Table: defect formation energy, outward shift of the neighbours and maximum shift of a host atom, titanium vacancies in crystals that contain nitrogen

Table of defect formation energy, outward shift of the neighbours and maximum shift of a host atom, calculated with MACE-MPA-0 in MACE 0.3.16, covering 11 titanium vacancies in crystals that contain nitrogen.

```
crystal,crystal structure,defect,defect formation energy (eV),mean outward shift of neighbours (Å),max. shift of a host atom (Å)
HfTiN,Pmn2_1,"Ti vacancy, cell of 23 atoms",3.385,0.086,0.159
ZrTiNbN3,Imm2,"Ti vacancy, cell of 29 atoms",2.571,0.115,0.148
Ti2VCN2,P3m1,"Ti vacancy (next to 6 N), cell of 23 atoms",4.004,0.071,0.126
ZrHfTiN3,P3m1,"Ti vacancy, cell of 23 atoms",3.028,0.094,0.113
Ti2NbCN2,P3m1,"Ti vacancy (next to 6 N), cell of 23 atoms",3.580,0.084,0.094
Ti4MoN5,C2/m,"Ti vacancy (site 2 of 2), cell of 29 atoms",3.286,0.052,0.090
Ti3NbCN3,R3m,"Ti vacancy (site 1 of 3), cell of 31 atoms",3.339,0.071,0.088
Ti4C3N,R-3m,"Ti vacancy (next to 3 C and 3 N), cell of 31 atoms",6.435,0.083,0.086
Ti6CN5,P2/m,"Ti vacancy (site 3 of 4), cell of 23 atoms",4.660,0.055,0.083
TiN,I4/mmm,"Ti vacancy, −4.5% biaxial strain in the (001) plane, cell of 31 atoms",-0.428,0.001,0.072
Ti2CN,P4/mmm,"Ti vacancy (next to 4 C and 2 N), +1% biaxial strain in the (001) plane, cell of 31 atoms",6.430,0.048,0.055
```

The largest maximum shift of a host atom in the table is that of the Ti vacancy in HfTiN (0.159 Å), the smallest that of the Ti vacancy in Ti2CN (0.055 Å). In crystals whose maximum shift of a host atom is larger, the outward shift of the neighbours is mostly larger.

Compare the Ti vacancy in Ti2VCN2 with the Ti vacancy in Ti2NbCN2: the Ti vacancy in Ti2VCN2 has the larger maximum shift of a host atom (0.126 Å against 0.094 Å) but the smaller outward shift of the neighbours (0.071 Å against 0.084 Å). The Ti vacancy in Ti4MoN5 and the Ti vacancy in Ti4C3N likewise break the pattern. Although the maximum shift of a host atom of the Ti vacancy in Ti4MoN5 is larger (0.090 Å against 0.086 Å), its outward shift of the neighbours is smaller (0.052 Å against 0.083 Å). The 6 crystals that contain carbon have a mean maximum shift of a host atom of 0.089 Å, the others one of 0.116 Å. All defects here are neutral, and their energies are for exchange of atoms with the pure elements.